**Table: maximum zone-centre phonon frequency without LO shift and mean nearest-neighbour distance for crystals of space group R3m**

We look at 10 crystals of space group R3m in this table. The columns hold the maximum zone-centre phonon frequency without LO shift and mean nearest-neighbour distance. Every value was calculated with the unnamed plane-wave code using r2SCAN.

| crystal | max. phonon at Γ, no LO shift (cm⁻¹) | mean nearest-neighbour distance (Å) |
|---|---|---|
| Cd5Te2Se2S | 272 | 2.661 |
| ZnTe | 198 | 2.646 |
| In4SbAs2P | 309 | 2.638 |
| AlGaIn2As4 | 364 | 2.501 |
| ZnInAsSe | 234 | 2.497 |
| Ga5SbAsP3 | 374 | 2.401 |
| Zn5Te2S3 | 332 | 2.390 |
| Si7Sn | 501 | 2.378 |
| InN | 589 | 2.163 |
| AgCSN | 2204 | 1.544 |

In this set, Cd5Te2Se2S has the largest mean nearest-neighbour distance: 2.661 Å. AgCSN lies at the other end, with 1.544 Å. Now compare maximum zone-centre phonon frequency without LO shift and mean nearest-neighbour distance. Crystals with a higher maximum zone-centre phonon frequency without LO shift mostly have a smaller mean nearest-neighbour distance. This is a tendency, not a strict rule. Here is a case that breaks the rule. In4SbAs2P has a maximum zone-centre phonon frequency without LO shift of 309 cm⁻¹, ZnInAsSe one of 234 cm⁻¹. So the maximum zone-centre phonon frequency without LO shift is higher for In4SbAs2P. Its mean nearest-neighbour distance is 2.638 Å, though, and that is larger than 2.497 Å for ZnInAsSe.